Table: volume per atom and density of crystals that contain indium

For 10 crystals that contain indium, the volume per atom and density were calculated with PBEsol using VASP 6.6.1. The results are tabulated below. Unlike the other columns, the mean atomic mass followed directly from the formula.

| crystal | volume per atom (Å³) | density (g/cm³) | mean atomic mass (u) |
|---|---|---|---|
| LaSc2InO6 (R3) | 14.1 | 5.2 | 44 |
| In3Ag5O4 (Pm) | 17.3 | 7.6 | 79 |
| Sc3GaInN5 (I4mm) | 11.2 | 5.8 | 39 |
| Ta2InSnS4 (P-6m2) | 20.4 | 7.4 | 90 |
| AlIn3P2N2 (P3m1) | 18.7 | 5.1 | 58 |
| Al4In2Sb3As3 (Cm) | 27.5 | 4.7 | 77 |
| Sc3AlInN5 (P2/m) | 10.9 | 5.3 | 35 |
| RbKLiInCl6 (F-43m) | 25.4 | 3.0 | 46 |
| Al3Ga2In2Sb7 (I-4m2) | 30.5 | 5.1 | 93 |
| YAl4InN6 (Cm) | 12.3 | 4.5 | 33 |

Al3Ga2In2Sb7 came out with the largest volume per atom (30.5 Å³), while Sc3AlInN5 had the smallest volume per atom (10.9 Å³). Crystals with a higher mean atomic mass mostly had a larger volume per atom as well. One case ran the other way: In3Ag5O4, with the higher mean atomic mass (79 u against 46 u for RbKLiInCl6), had a volume per atom of 17.3 Å³, smaller than the 25.4 Å³ of RbKLiInCl6. The mean volume per atom was 12.1 Å³ among the 3 crystals that contain scandium and 21.7 Å³ among the rest.